The table below lists the density of states near the Fermi level and substitution energy of 12 silicon-doped crystals, all calculated with PBE in VASP 6.6.1.

| crystal | crystal structure | defect | DOS within 0.4 eV of the Fermi level (states/eV per atom) | substitution energy (eV) |
|---|---|---|---|---|
| AlGaFeCo | P4mm | Si-doped, cell of 32 atoms | 0.718 | −0.877 |
| Ti2AlGa | Pmmm | Si-doped, cell of 32 atoms | 0.790 | −0.312 |
| GaNi | CsCl type | Si-doped, cell of 32 atoms | 0.458 | −0.035 |
| Ge5Sn3 | R3 | Si-doped, cell of 32 atoms | 0.367 | 0.158 |
| HfTa2AlC2 | P-6m2 | Si-doped, cell of 36 atoms | 0.367 | 0.255 |
| ZnAl6 | R-3m | Si-doped, cell of 28 atoms | 0.363 | 0.489 |
| ZnAl | R-3m | Si-doped, cell of 32 atoms | 0.341 | 0.607 |
| Al6CoRh | P-6m2 | Si-doped, cell of 32 atoms | 0.269 | 0.682 |
| AlCu | C2/m | Si-doped, cell of 30 atoms | 0.222 | 0.789 |
| Al3Pt2 | P-3m1 | Si-doped, cell of 30 atoms | 0.191 | 0.943 |
| AlAg6Bi | Pmm2 | Si-doped, cell of 32 atoms | 0.287 | 0.944 |
| Zr2NbMoC4 | C2/m | Si-doped, cell of 32 atoms | 0.356 | 1.950 |

Across the table, densities of states near the Fermi level run from 0.191 states/eV per atom for Si-doped Al3Pt2 to 0.790 states/eV per atom for Si-doped Ti2AlGa. In most rows, substitution energy and density of states near the Fermi level pull in opposite directions: a higher substitution energy usually comes with a lower density of states near the Fermi level.

One pair that goes against it is Si-doped Zr2NbMoC4 and Si-doped Al6CoRh. Although Si-doped Zr2NbMoC4 has the higher substitution energy, 1.950 eV compared with 0.682 eV, its density of states near the Fermi level of 0.356 states/eV per atom is higher than the 0.269 states/eV per atom of Si-doped Al6CoRh. Among the 3 crystals that contain gallium, the mean density of states near the Fermi level is 0.655 states/eV per atom, compared with 0.307 states/eV per atom among the others.